## Worked example on films with (10-10) faces: work function, density of states near the Fermi level and mean nearest-neighbour distance

We calculated the work function, density of states near the Fermi level and mean nearest-neighbour distance for 6 films with (10-10) faces with rev-vdW-DF2 in CP2K. The results are given in the table.

| crystal | crystal structure | film | work function (eV) | DOS within 0.2 eV of the Fermi level (states/eV per atom) | mean nearest-neighbour distance (Å) |
|---|---|---|---|---|---|
| PdTe(10-10) | NiAs type | 14.4 Å | 4.9 | 0.5 | 2.8054 |
| NbW2(10-10) | CdI2 type | 7.8 Å | 4.5 | 0.9 | 2.6069 |
| Zr2TaN3(10-10) | – | 8 Å, Ta at the surface | 4.0 | 0.3 | 2.2024 |
| Zr2HfN3(10-10) | – | 8 Å, Hf at the surface | 3.7 | 0.4 | 2.2317 |
| Zr2NbN3(10-10) | – | 8 Å, Nb at the surface | 3.7 | 0.4 | 2.2159 |
| ZrN(10-10) | – | 8 Å, Zr at the surface | 3.5 | 0.4 | 2.2456 |

The highest density of states near the Fermi level in the table belonged to NbW2(10-10), at 0.9 states/eV per atom, while Zr2TaN3(10-10) had the lowest density of states near the Fermi level, at 0.3 states/eV per atom. On the whole, the mean nearest-neighbour distance was larger where the density of states near the Fermi level was higher. One exception was NbW2(10-10). Its density of states near the Fermi level of 0.9 states/eV per atom was higher than the 0.5 states/eV per atom of PdTe(10-10), but its mean nearest-neighbour distance of 2.6069 Å was smaller than the 2.8054 Å of PdTe(10-10).